## Formation energy and volume per atom of crystals of three elements

BLYP calculations in VASP gave the formation energy and volume per atom listed here for 9 crystals of three elements. The column of mean atomic mass is taken from the formula alone.

| crystal | structure | mean atomic mass (u) | formation energy (eV/atom) | volume per atom (Å³) |
|---|---|---|---|---|
| YSc4N5 | I4/mmm | 33.9 | -1.869 | 12.596 |
| Ti2NbN3 | P-3m1 | 38.4 | -1.432 | 10.365 |
| Li9Bi2Sb | Immm | 50.2 | -0.615 | 19.301 |
| HfMo2N | Cmmm | 96.1 | -0.426 | 15.223 |
| Ta5NbP6 | P-6 | 98.6 | -0.380 | 19.181 |
| TiNbAl2 | P4/mmm | 48.7 | -0.355 | 17.139 |
| Al10WMo | P312 | 45.8 | -0.206 | 16.014 |
| HfSiC2 | R3m | 57.6 | -0.183 | 13.731 |
| LiGaC | half-Heusler | 29.6 | 0.043 | 10.763 |

The largest volume per atom belongs to Li9Bi2Sb (19.301 Å³), the smallest to Ti2NbN3 (10.365 Å³). In most pairs of crystals, the one with the larger volume per atom also has the higher mean atomic mass. Li9Bi2Sb goes against this: its volume per atom is larger than that of HfMo2N (19.301 Å³ against 15.223 Å³), yet its mean atomic mass is lower (50.2 u against 96.1 u). Li9Bi2Sb and Ta5NbP6 have nearly the same volume per atom (19.301 Å³, 19.181 Å³) but clearly different mean atomic masses (50.2 u, 98.6 u).